# Crystals that contain zinc, calculated Young's modulus, density and maximum zone-centre phonon frequency without LO shift

The table lists the Young's modulus, density and maximum zone-centre phonon frequency without LO shift of 8 crystals that contain zinc, calculated with Stillinger-Weber in LAMMPS.

| crystal | structure | Young's modulus (GPa) | density (g/cm³) | max. phonon at Γ, no LO shift (cm⁻¹) |
|---|---|---|---|---|
| Zn2Hg2Te3Se | Pm | 52 | 7.0 | 282.5 |
| ZnCdHgSe3 | Imm2 | 66 | 6.5 | 307.3 |
| ZnCd3Te2Se2 | P3m1 | 62 | 5.8 | 270.1 |
| Zn2CdTe3 | Cmc2_1 | 53 | 5.7 | 273.3 |
| ZnCd3Se4 | P2_1 | 79 | 5.7 | 310.1 |
| Zn2Cd2TeSe3 | Pm | 78 | 5.6 | 306.8 |
| Zn2Cd3HgS6 | P3m1 | 95 | 5.2 | 445.0 |
| Zn7Se2S5 | I-4m2 | 76 | 4.4 | 463.7 |

Where the maximum zone-centre phonon frequency without LO shift is higher, the Young's modulus is usually higher as well. Zn2Hg2Te3Se and ZnCd3Te2Se2 run against this tendency: Zn2Hg2Te3Se has the higher maximum zone-centre phonon frequency without LO shift (282.5 cm⁻¹ against 270.1 cm⁻¹), yet its Young's modulus is lower (52 GPa against 62 GPa). The tendency also fails for Zn7Se2S5 relative to ZnCd3Se4. With a higher maximum zone-centre phonon frequency without LO shift of 463.7 cm⁻¹ compared with 310.1 cm⁻¹, Zn7Se2S5 nevertheless shows a lower Young's modulus, 76 GPa against 79 GPa. For the 4 crystals that contain tellurium, the mean Young's modulus is 61 GPa. For the remaining crystals it is 79 GPa. The highest Young's modulus in the table belongs to Zn2Cd3HgS6, at 95 GPa. The lowest Young's modulus belongs to Zn2Hg2Te3Se, at 52 GPa.